Computed mean nearest-neighbour distance and density in crystals of space group P-6

All mean nearest-neighbour distance and density values in the following table come from PBEsol calculations in SIESTA. The table covers 7 crystals of space group P-6.

```
crystal	mean nearest-neighbour distance (Å)	density (g/cm³)
La2Br3Cl3	3.00	4.6
Ti6AlBSb	2.53	5.2
ZrMoN2	2.09	7.7
TaNbP2	2.43	7.9
Pd6SiGe2	2.49	10.3
ZrWN2	2.09	10.9
HfMoN2	2.08	11.0
```

No crystal in the table has a mean nearest-neighbour distance above that of La2Br3Cl3 (3.00 Å) or below that of HfMoN2 (2.08 Å). As a rule, where the density is higher, the mean nearest-neighbour distance is smaller. Not every pair fits. The mean nearest-neighbour distance of Pd6SiGe2 is larger than that of ZrMoN2 (2.49 Å against 2.09 Å), although the density of Pd6SiGe2 is higher (10.3 g/cm³ against 7.7 g/cm³).